# Net spin moment per atom and band gap on the k-point mesh of crystals that contain manganese

Here we look at 8 crystals that contain manganese. Their net spin moment per atom and band gap on the k-point mesh were calculated in VASP with r2SCAN, and the table below shows the results. All calculations start from structures that were relaxed with PBE+U in a previous step. A gap below 0.1 eV counts as zero.

| crystal | net moment per atom (μB) | gap on the k-point mesh (eV) |
|---|---|---|
| Ca2LaMn4O8 (Amm2) | 0.573 | 0.0 |
| YMn4Ni3O12 (Im-3) | 0.350 | 0.0 |
| CsRbMn2F8 (P4/nmm) | 0.667 | 0.1 |
| Na2MnZnF7 (Imma) | 0.364 | 0.6 |
| CaMn2As2O8 (R-3) | 0.000 | 2.5 |
| Hf2MnCdO6 (Pmc2_1) | 0.000 | 2.6 |
| KNa2Mn2F7 (I4/mmm) | 0.000 | 2.9 |
| NaLi5Mn3F18 (C2) | 0.333 | 3.2 |

As a rule, though not without exceptions, the crystals whose net spin moment per atom is larger are those whose band gap on the k-point mesh is smaller. You can see an exception in NaLi5Mn3F18 and CaMn2As2O8: NaLi5Mn3F18 has the larger net spin moment per atom of the two, 0.333 μB compared with 0.000 μB, and still its band gap on the k-point mesh (3.2 eV) is larger than that of CaMn2As2O8 (2.5 eV).